**Outward shift of the neighbours and defect formation energy for point defects in crystals that contain copper**

The table below lists the outward shift of the neighbours and defect formation energy of 20 point defects in crystals that contain copper. All values were calculated with PET-MAD-S 1.6 in UPET 0.3.1.

| crystal | crystal structure | defect | mean outward shift of neighbours (Å) | defect formation energy (eV) |
|---|---|---|---|---|
| CuAg11Sn4 | Fmm2 | Ag vacancy (site 4 of 5), cell of 31 atoms | -0.040 | 0.43 |
| AlCu | C2/m | Cu vacancy (site 1 of 3), cell of 29 atoms | -0.055 | 0.78 |
| TiCu | P4/nmm | Ti-on-Cu antisite, −1.5% biaxial strain in the (001) plane, cell of 32 atoms | 0.022 | 1.48 |
| AlCuIr | Pmmm | Ir vacancy, cell of 23 atoms | -0.054 | 2.21 |
| SrCuSb | P6_3/mmc | Cu-on-Sb antisite, cell of 24 atoms | -0.109 | 3.18 |
| Y3ScCu4 | Im-3m | Y vacancy, cell of 31 atoms | 0.152 | 2.29 |
| Cu6PtRh | P-6m2 | Rh-on-Cu antisite (site 1 of 2), cell of 24 atoms | 0.020 | 0.33 |
| Cu | hcp | Cu vacancy, +2% biaxial strain in the (0001) plane, cell of 35 atoms | -0.023 | 1.23 |
| Ca3Zn2Cu2P4 | P-3m1 | Zn-on-Ca antisite (next to 6 Cu and 6 P), cell of 33 atoms | -0.051 | 3.48 |
| CaCu5 | P6/mmm | Ca vacancy, cell of 35 atoms | -0.055 | 2.12 |
| AlGaCu | half-Heusler | Cu vacancy, cell of 23 atoms | -0.064 | 1.23 |
| CdCuAsBr | – | Cu vacancy, sheet, cell of 35 atoms | -0.469 | 0.86 |
| Cu3P | P-3c1 | Cu vacancy (next to 9 Cu and 3 P), cell of 23 atoms | -0.083 | -0.11 |
| Cu2ZnSnSe4 | I-4 | Cu-on-Sn antisite, cell of 32 atoms | -0.171 | 1.22 |
| Ga2CuSiN4 | P-6m2 | Si vacancy, cell of 31 atoms | 0.397 | 8.27 |
| AlGaCu2Se4 | I-4 | Ga vacancy, cell of 39 atoms | -0.119 | 2.52 |
| NbCu2 | cubic Laves | Cu vacancy, cell of 23 atoms | -0.087 | 2.15 |
| BaCuAs | P6_3/mmc | As vacancy, cell of 23 atoms | 0.314 | 4.01 |
| Al4CuRu | P4/mmm | Cu vacancy, cell of 23 atoms | -0.049 | 1.38 |
| Cu6Hg3As4S12 | R3 | As vacancy (site 2 of 2), cell of 24 atoms | -0.042 | 1.65 |

If you compare the defect formation energy with the outward shift of the neighbours, no clear pattern shows up in this table. Averaged over the 3 crystals that contain gallium, the defect formation energy is 4.01 eV. Over all the others, it is 1.69 eV. A quick note on the defects: they are neutral, and the energies refer to atoms exchanged with the pure elements.